The table below lists the density of states near the Fermi level and volume per atom of 13 crystals of three elements, calculated with HSE06 in the unnamed plane-wave code. The mean atomic mass needs no calculation, since it follows from the formula alone.

| crystal | structure | DOS within 0.2 eV of the Fermi level (states/eV per atom) | volume per atom (Å³) | mean atomic mass (u) |
|---|---|---|---|---|
| TaMoN2 | P-6m2 | 0.38 | 10.3 | 76.23 |
| AlCuPt2 | I4/mmm | 0.19 | 13.8 | 120.17 |
| BaPbO3 | R3m | 0.08 | 15.6 | 78.51 |
| Er3InN | Pm-3m | 0.34 | 21.5 | 126.12 |
| KCu4S3 | P4/mmm | 0.35 | 17.7 | 48.68 |
| HfCu2P2 | P-3m1 | 0.08 | 15.4 | 73.51 |
| CaCuO2 | P4/mmm | 0.14 | 11.7 | 33.91 |
| BaTiSe3 | P4mm | 0.04 | 25.9 | 84.42 |
| AlInAu6 | P4/mmm | 0.29 | 17.7 | 165.45 |
| ZrTi2C | Cmmm | 0.55 | 15.8 | 49.74 |
| Zr4C3N | Pm-3m | 0.15 | 12.6 | 51.87 |
| Hf4C3N | Pm-3m | 0.13 | 12.3 | 95.50 |
| Sc2CuO4 | I4/mmm | 0.07 | 10.6 | 31.06 |

The mean atomic mass and the density of states near the Fermi level do not appear to be related in any clear way for these crystals. For the 3 crystals that contain oxygen, the mean density of states near the Fermi level comes to 0.10 states/eV per atom. For all other crystals it is 0.25 states/eV per atom.